Minimum direct gap, electron affinity and ionisation energy of films with (110) faces

This entry records minimum direct gap, electron affinity and ionisation energy for 13 films with (110) faces. None of the values are measured: each comes from a PBEsol calculation in Quantum ESPRESSO. The geometries used here come from an earlier relaxation with PBE.

| crystal | crystal structure | film | minimum direct gap (eV) | electron affinity (eV) | ionisation energy (eV) |
|---|---|---|---|---|---|
| CsH(110) | CsCl type | 8.2 Å | 2.421 | 0.7 | 2.84 |
| C(110) | diamond | 3.8 Å, H-capped | 2.797 | 1.1 | 3.88 |
| MgO(110) | zinc blende | 8.2 Å | 2.970 | 2.7 | 5.49 |
| SiC(110) | zinc blende | 15.5 Å, H-capped | 1.593 | 3.5 | 5.04 |
| InP(110) | zinc blende | 4.2 Å | 1.828 | 3.6 | 5.44 |
| PbSe(110) | rock salt | 13.1 Å | 0.917 | 3.9 | 4.76 |
| Ta2O5(110) | Cmmm | 14.9 Å | 2.801 | 4.2 | 6.52 |
| GaP(110) | zinc blende | 9.7 Å | 1.642 | 4.4 | 5.34 |
| BN(110) | zinc blende | 6.4 Å | 2.484 | 4.4 | 6.55 |
| InCuSe2(110) | I-42d | 8.3 Å | 0.577 | 4.5 | 5.06 |
| HgTe(110) | zinc blende | 11.8 Å | 0.317 | 4.6 | 4.95 |
| Cd5Te3S2(110) | – | 12 Å, S at the surface | 0.744 | 4.7 | 5.45 |
| In2Se3(110) | Imm2 | 11.6 Å | 1.233 | 4.8 | 6.03 |

By and large, the minimum direct gap falls as the electron affinity rises. Crystals whose electron affinity is larger tend to have a minimum direct gap that is smaller. It does not hold for BN(110) against SiC(110): electron affinity 4.4 eV against 3.5 eV, but minimum direct gap 2.484 eV against 1.593 eV, so the minimum direct gap of BN(110) is larger. Ta2O5(110) and CsH(110) are a further exception: Ta2O5(110) has the larger electron affinity (4.2 eV against 0.7 eV), yet its minimum direct gap is larger, at 2.801 eV against 2.421 eV. Taking only the 3 crystals that contain selenium gives a mean minimum direct gap of 0.909 eV. The rest of the table gives 1.960 eV. For minimum direct gap, the extremes are MgO(110) at 2.970 eV and HgTe(110) at 0.317 eV, the former being the largest and the latter the smallest in the set.